Calculated band gap, effective electron mass and effective hole mass for 11 crystals that contain cadmium (PBEsol, SIESTA). Structures were relaxed beforehand with PBE. The mean atomic mass is not a calculated result but follows from the formula.

```
crystal,band gap (eV),electron mass (mₑ),mean atomic mass (u),hole mass (mₑ)
Mg8ZnCdO10 (C2/m),2.59,0.3,27,2.07
Mg8ZnCdO10 (R-3m),2.22,0.6,27,1.47
Sc2Zn2CdO6 (R3m),1.31,0.4,39,0.81
ZnCdSn2O6 (R3),0.96,0.2,51,2.64
ZnCdTe2 (Pmm2),0.75,0.1,108,0.15
Zn7CdTeSe3S4 (Pm),0.68,0.1,66,0.29
MnCd3S4 (Amm2),0.66,0.1,65,0.31
ZnCd4Te5 (Imm2),0.61,0.1,115,0.14
CaZnCd2O4 (P3m1),0.58,0.2,49,0.93
ZnCd7TeSe3S4 (Pm),0.50,0.1,84,0.22
MgZn4CdO6 (P3m1),0.35,0.1,41,0.61
```

Where the mean atomic mass is higher, the effective hole mass tends to be smaller. Against the trend, ZnCdSn2O6 has an effective hole mass of 2.64 mₑ, larger than the 0.81 mₑ of Sc2Zn2CdO6, even though its mean atomic mass of 51 u is higher than the 39 u of Sc2Zn2CdO6. Of all entries, ZnCdSn2O6 shows the largest effective hole mass (2.64 mₑ) and ZnCd4Te5 the smallest (0.14 mₑ).